### Calculated minimum direct gap, electron affinity and ionisation energy of films with (101) faces

Below are the minimum direct gap, electron affinity and ionisation energy of 14 films with (101) faces. They were calculated with HSE06. The program was VASP. The geometries come from an earlier relaxation with PBEsol, a separate method.

```
crystal          crystal structure                     film  minimum direct gap (eV)  electron affinity (eV)  ionisation energy (eV)
Ge3S2O4(101)                     –    7 Å, S at the surface                      2.1                     4.8                     6.9
NiS(101)                  P4_2/mmc                    8.5 Å                      1.5                     4.7                     6.1
TiO2(101)                 I4_1/amd                   10.5 Å                      4.5                     4.5                     8.5
GeO2(101)                        –    7 Å, O at the surface                      4.1                     4.5                     8.6
Ge3Se2O4(101)                    –   7 Å, Se at the surface                      1.6                     4.4                     5.8
InTe(101)                   I4/mcm                    8.1 Å                      1.0                     3.8                     4.5
InTlTe2(101)                I4/mcm                    5.4 Å                      1.5                     3.8                     5.3
TeO2(101)                 P4_12_12                    4.1 Å                      3.2                     3.3                     6.5
KInTe2(101)                 I4/mcm                   11.1 Å                      2.1                     3.3                     5.2
Li3Mg4AgN4(101)                  –  12 Å, Ag at the surface                      1.0                     2.7                     3.7
SnF2(101)                 P4_12_12                    8.6 Å                      4.7                     2.1                     6.5
Li3Mg4CuN4(101)                  –  12 Å, Cu at the surface                      2.3                     2.0                     4.2
LiMgN(101)                       –  12 Å, Li at the surface                      2.1                     1.7                     3.9
KLi3Mg4N4(101)                   –   12 Å, K at the surface                      0.4                     1.4                     1.8
```

As a rule, a higher ionisation energy goes with a larger electron affinity in this table. SnF2(101) and InTe(101) go against this tendency. The ionisation energy of SnF2(101) is higher, at 6.5 eV against 4.5 eV. Yet its electron affinity is smaller, at 2.1 eV against 3.8 eV. No crystal in the table has an ionisation energy above that of GeO2(101), which is 8.6 eV. None has an ionisation energy below that of KLi3Mg4N4(101), which is 1.8 eV. The mean ionisation energy is 3.4 eV for the 4 crystals that contain magnesium. It is 6.4 eV for all other crystals.